Table of crystals that contain phosphorus with minimum optical phonon frequency and elastic constant C33

The table lists the minimum optical phonon frequency and elastic constant C33 of 10 crystals that contain phosphorus. All values were calculated with PBE in VASP.

```
crystal       structure  min. optical phonon at Γ (cm⁻¹)  C33 (GPa)
TaP             WC type                              330     420.04
Al2Ga3InP3N3       P31m                               87     217.54
AlGa5As2P4         P3m1                               42     159.54
Ga5As2P3            R3m                               50     149.93
Al5SbAs3P           R3m                               45     132.59
Al2GaAs2P         I-4m2                               83     107.66
AlIn4As4P           R3m                               33     104.40
Zn3Sn2PbP6        P-4m2                               44      93.11
K2Sn2SbP           P3m1                               36      34.91
K2Pb2SbP           P3m1                               27      24.53
```

TaP has the highest minimum optical phonon frequency, with 330 cm⁻¹. K2Pb2SbP has the lowest, with 27 cm⁻¹. The minimum optical phonon frequency and the elastic constant C33 tend to rise together. There may be exceptions. Not every pair follows the trend. For Al2GaAs2P, the minimum optical phonon frequency is 83 cm⁻¹ and the elastic constant C33 is 107.66 GPa. For AlGa5As2P4, they are 42 cm⁻¹ and 159.54 GPa. So Al2GaAs2P has the higher minimum optical phonon frequency but the lower elastic constant C33. Keep in mind that some of these crystals exist only on paper. The calculations do not show which of them can be made.